In this table you will find 10 point defects in crystals that contain indium. I computed their gap between filled and empty levels and defect formation energy with LDA, running SIESTA.

| crystal | crystal structure | defect | gap between filled and empty levels (eV) | defect formation energy (eV) |
|---|---|---|---|---|
| In2SeS | – | S-on-Se antisite, sheet, cell of 36 atoms | 1.79 | −0.3 |
| In6Sb2As3P | Pmm2 | Cu interstitial, cell of 25 atoms | 0.00 | 1.8 |
| InP | zinc blende | Cu interstitial, cell of 33 atoms | 0.00 | 1.9 |
| In4Se3S | P3m1 | Se vacancy (site 3 of 3), cell of 31 atoms | 0.38 | 2.2 |
| In2AsP | P-4m2 | As vacancy, cell of 31 atoms | 0.00 | 2.3 |
| Al4In2P5N | Cm | P-on-Al antisite (site 3 of 4), cell of 24 atoms | 0.00 | 2.3 |
| Ga3In2As2P3 | Cm | P vacancy (next to 1 Ga and 3 In), cell of 29 atoms | 0.00 | 2.5 |
| AlGa2InS6 | R3 | S vacancy (site 2 of 2), cell of 29 atoms | 1.00 | 2.5 |
| GaInO3 | R3c | In vacancy, cell of 39 atoms | 0.00 | 9.3 |
| NaInW2O8 | P2 | W vacancy (4-fold site), cell of 23 atoms | 2.77 | 12.6 |

I can make out no clear relation between gap between filled and empty levels and defect formation energy in this table. The defect formation energy ranges from −0.3 eV for the S-on-Se antisite in In2SeS up to 12.6 eV for the W vacancy in NaInW2O8. Every defect considered is neutral, and I measure its energy against the pure elements as the source and sink of atoms.